# Crystals that contain oxygen: volume per atom, band gap and Debye temperature

I calculated the volume per atom, band gap and Debye temperature of 10 crystals that contain oxygen with PBEsol in GPAW, and the results are in the table below. As a rule, PBEsol underestimates band gaps compared with measurements. These results don't settle whether the crystals can be made. Some of them exist only on paper.

| crystal | structure | volume per atom (Å³) | band gap (eV) | elastic Debye temperature (K) |
|---|---|---|---|---|
| SrO | P6_3/mmc | 19.995 | 2.579 | 300.32 |
| Sr2WMoO8 | I-4 | 14.391 | 3.927 | 334.10 |
| CsAlO2 | Fd-3m | 16.908 | 4.311 | 403.79 |
| CsKBi2O6 | Fm-3m | 15.496 | 0.000 | 410.07 |
| Mg3CdO4 | P-43m | 12.899 | 2.028 | 432.71 |
| CsSbO3 | cubic perovskite | 14.067 | 0.000 | 490.71 |
| Hf2GeSnO8 | Immm | 11.686 | 1.938 | 521.54 |
| SrNbO3 | cubic perovskite | 12.924 | 0.000 | 543.17 |
| CsNbO3 | cubic perovskite | 13.737 | 1.303 | 585.59 |
| Si2GeO6 | Cm | 8.832 | 3.961 | 828.36 |

The Debye temperature ranges from 300.32 K for SrO to 828.36 K for Si2GeO6. As a rule, a higher Debye temperature goes with a smaller volume per atom in this table, with some exceptions. Compare CsNbO3 and Mg3CdO4: the Debye temperature is higher for CsNbO3 (585.59 K, against 432.71 K), but the volume per atom is larger (13.737 Å³, against 12.899 Å³). Taking the 3 crystals that contain strontium on their own, their Debye temperature averages 392.53 K, against 524.68 K for the rest.